For 13 point defects in crystals that contain scandium I calculated the maximum gap near the Fermi level, change in volume per atom and distance to the site's neighbours with r2SCAN, running the calculations in VASP. The results are in the table that follows.

```
crystal	crystal structure	defect	max. gap near the Fermi level (eV)	change in volume (%)	mean distance to neighbours (Å)
ScTaSi2O8	I-4m2	Ge-doped, cell of 36 atoms	4.1	1.4	1.725
ScAlO3	R3c	Sn-doped, cell of 40 atoms	3.6	4.0	2.150
Sc2GaInO6	R3	Cd-doped, cell of 40 atoms	3.4	2.4	2.245
Sc2Si2O7	C2/m	16.7% Pb	3.3	2.5	2.376
ScZnInO4	R3m	B-doped, cell of 28 atoms	2.3	-0.6	1.506
Sc2AlIn3N6	Pm	Si-doped, cell of 24 atoms	2.2	-0.2	2.164
ScZnGaO4	R3m	N-doped, cell of 28 atoms	2.2	0.6	2.136
YScAl2N4	P2/m	Sn-doped, cell of 32 atoms	1.4	0.1	2.239
ScBiSO2	P-6m2	N-doped, cell of 30 atoms	1.1	0.7	2.821
Y2ScGaN4	R-3m	25% Ca	1.1	0.3	2.473
ScPtSb	half-Heusler	Ca-doped, cell of 48 atoms	0.8	0.8	2.887
Sc4C3	I-43d	Ag-doped, cell of 28 atoms	0.6	-0.6	2.277
YScN2	P4/mmm	S-doped, cell of 32 atoms	0.4	2.7	2.541
```

Of all the crystals here, Ca-doped ScPtSb has the largest distance to the site's neighbours (2.887 Å), while B-doped ScZnInO4 has the smallest (1.506 Å). A larger maximum gap near the Fermi level usually goes with a smaller distance to the site's neighbours here. Compare Cd-doped Sc2GaInO6 with N-doped ScZnGaO4. Although Cd-doped Sc2GaInO6 has the larger maximum gap near the Fermi level, 3.4 eV against 2.2 eV, its distance to the site's neighbours of 2.245 Å is larger than that of N-doped ScZnGaO4, 2.136 Å.